Substitution energy, distance to the site's neighbours and change in volume per atom in sodium-doped crystals

The table below lists the substitution energy, distance to the site's neighbours and change in volume per atom of 16 sodium-doped crystals. I calculated all values with PET-MAD-S 1.6 in UPET.

| crystal | crystal structure | defect | substitution energy (eV) | mean distance to neighbours (Å) | change in volume (%) |
|---|---|---|---|---|---|
| CaCu5 | P6/mmm | Na-doped, cell of 36 atoms | 1.20 | 3.097 | −0.63 |
| HfMoN2 | P-6m2 | Na-doped, cell of 36 atoms | 1.36 | 2.361 | −0.24 |
| ZrHfC | Pmn2_1 | Na-doped, cell of 24 atoms | 3.09 | 2.435 | 1.06 |
| ZnCu | R-3m | Na-doped, +1.5% biaxial strain in the (111) plane, cell of 32 atoms | 1.37 | 2.659 | 0.85 |
| HfTiCN | R3m | Na-doped, cell of 28 atoms | 4.23 | 2.338 | 0.08 |
| CaPt2 | cubic Laves | Na-doped, cell of 24 atoms | 1.37 | 3.200 | −0.58 |
| TaWMoN3 | P3m1 | Na-doped, cell of 24 atoms | 0.50 | 2.294 | −0.27 |
| LiCuO | I4/mmm | Na-doped, cell of 36 atoms | 0.94 | 2.237 | 2.59 |
| SrGaGeH | P3m1 | Na-doped, cell of 36 atoms | 1.66 | 2.431 | −0.51 |
| CaHgGeSb2 | P-6m2 | Na-doped, cell of 30 atoms | 1.11 | 3.613 | −0.02 |
| ZrHfCN | R3m | Na-doped, cell of 28 atoms | 3.83 | 2.420 | 0.37 |
| Cu2HgSnTe4 | I-42m | Na-doped, cell of 32 atoms | −1.09 | 2.936 | 0.45 |
| BaCaNb2O6 | P4mm | Na-doped, cell of 40 atoms | 0.95 | 2.660 | −0.50 |
| Zr3Ta2C5 | R-3m | Na-doped, cell of 30 atoms | 4.68 | 2.430 | 0.13 |
| Sr2TiRuO6 | P4/mmm | Na-doped, cell of 40 atoms | 3.62 | 2.781 | −0.83 |
| Mo | bcc | Na-doped, cell of 32 atoms | 2.50 | 2.799 | 0.16 |

The substitution energy tells me little about the distance to the site's neighbours here. The two do not seem to be related in any clear way. If I separate the 4 crystals that contain carbon from the others, their mean substitution energy comes to 3.96 eV, compared with 1.29 eV. For Na-doped HfMoN2 and Na-doped CaPt2, the substitution energies of 1.36 eV and 1.37 eV are practically the same, while the distances to the site's neighbours of 2.361 Å and 3.200 Å differ clearly. Each defect is neutral, and its energy is given for atoms exchanged with the pure elements.